We calculated the minimum direct gap, layer spacing and mean nearest-neighbour distance of 8 sheets that contain bromine with rVV10, using the unnamed code, and collected the results in the table below.

| crystal | form | minimum direct gap (eV) | layer spacing (Å) | mean nearest-neighbour distance (Å) |
|---|---|---|---|---|
| BiBrO | 2 layers | 2.393 | 8.2909 | 2.652 |
| MoTe4Br | 2 layers | 0.858 | 6.7049 | 2.811 |
| GeSnI2Br2 | 2 layers | 1.860 | 6.6625 | 2.974 |
| Ge2BrN | 2 layers | 1.179 | 10.7057 | 2.200 |
| PbBr2 | 4 layers | 2.322 | 6.2262 | 3.083 |
| InBiI2Br4 | 3 layers | 2.008 | 6.5607 | 2.834 |
| GePbI2Br2 | 3 layers | 1.940 | 6.6403 | 2.987 |
| NbBr2O | 2 layers | 0.962 | 6.7135 | 2.258 |

The range of layer spacing runs from 6.2262 Å for PbBr2 up to 10.7057 Å for Ge2BrN. Where the mean nearest-neighbour distance is larger, the layer spacing is usually smaller. The tendency does not hold for BiBrO and NbBr2O. With 2.652 Å, BiBrO has a larger mean nearest-neighbour distance than NbBr2O (2.258 Å), while its layer spacing, 8.2909 Å, is larger than that of NbBr2O (6.7135 Å).